### Density of states near the Fermi level and work function of films that contain nickel

For this exercise we take 11 films that contain nickel and tabulate their density of states near the Fermi level and work function, values that were calculated with PBEsol using SIESTA. The crystal structures used here had been relaxed beforehand with another method, r2SCAN.

| crystal | crystal structure | film | DOS within 0.2 eV of the Fermi level (states/eV per atom) | work function (eV) |
|---|---|---|---|---|
| NiPdSi2(100) | P2_1 | 4.5 Å | 0.42 | 4.77 |
| CoNi2Si6(100) | I4/mmm | 3.8 Å | 0.42 | 4.58 |
| NiRuSi4(101) | P4/mmm | 9.5 Å | 0.52 | 4.98 |
| TiAlNi2(110) | Heusler | 6.2 Å | 0.60 | 3.95 |
| Ni3Se4(001) | C2/m | 15.8 Å | 0.69 | 5.24 |
| NiSi(001) | P2_13 | 8.9 Å | 0.31 | 4.71 |
| NiCu2Ag(110) | P4mm | 5.7 Å | 0.83 | 4.66 |
| NiSi2(311) | fluorite | 14.6 Å | 0.21 | 4.80 |
| NiS(11-20) | R3m | 18.8 Å | 0.46 | 5.28 |
| Al2CoNi(100) | P2_1 | 4.6 Å | 0.84 | 4.50 |
| NiPdSn4(101) | P4/mmm | 7.3 Å | 0.49 | 4.26 |

The work function does not follow the density of states near the Fermi level in any obvious way here. The work function is largest for NiS(11-20), at 5.28 eV, and smallest for TiAlNi2(110), at 3.95 eV.